The values in the following table are the densities of states near the Fermi level of 12 crystals that contain tellurium. I obtained them from SCAN calculations carried out in VASP 6.6.1. The structures used here had been relaxed beforehand with r2SCAN, not with the method of the calculations themselves. Of the quantities listed, only the mean atomic mass is not a calculated value, because it is given by the formula.

| crystal | structure | mean atomic mass (u) | DOS within 0.2 eV of the Fermi level (states/eV per atom) |
|---|---|---|---|
| Al2TeS | R-3m | 53.41 | 0.45 |
| In2TeN | Imma | 92.81 | 0.40 |
| In2TeS | R-3m | 97.32 | 0.50 |
| CdSnTeS | R3m | 97.69 | 0.06 |
| Cd3TeSe2 | P-3m1 | 103.80 | 0.18 |
| ZrTe | Pnma | 109.41 | 0.39 |
| HgZnTe2 | R-3m | 130.29 | 0.59 |
| Cd3PbTe4 | Pm-3m | 131.85 | 0.24 |
| CdAu2GeTe4 | I-42m | 136.17 | 0.11 |
| HgPtTeSe | P4/mmm | 150.56 | 0.49 |
| Hg3PbTe4 | Pm-3m | 164.92 | 0.57 |
| HgPb2Te3 | Immm | 166.30 | 0.31 |

Between mean atomic mass and density of states near the Fermi level there is no evident link in these data.